For 7 crystals of space group P4mm, the formation energy and lattice parameter a given below were obtained from SevenNet-0+D3(BJ) calculations performed in SevenNet 0.13.0.

| crystal | formation energy (eV/atom) | a (Å) |
|---|---|---|
| Ba2ZrTiO6 | -3.289 | 5.79 |
| Ca2SnPbF8 | -2.995 | 4.35 |
| CaZrI2O2 | -2.610 | 3.79 |
| SrZrI2O2 | -2.582 | 3.85 |
| BaZrI2O2 | -2.503 | 3.89 |
| LiNbSb2O6 | -1.701 | 3.93 |
| PrBiTe2Cl2 | -1.355 | 4.52 |

Ba2ZrTiO6 has the largest lattice parameter a in the table (5.79 Å), and CaZrI2O2 the smallest lattice parameter a (3.79 Å). The lattice parameter a shows no systematic dependence on the formation energy among these crystals. The mean lattice parameter a is 3.84 Å among the 3 crystals that contain iodine and 4.65 Å among the remainder. The lattice parameter a increases monotonically along CaZrI2O2 3.79 Å, SrZrI2O2 3.85 Å, BaZrI2O2 3.89 Å, a series in which a single element is replaced by the next one down its group.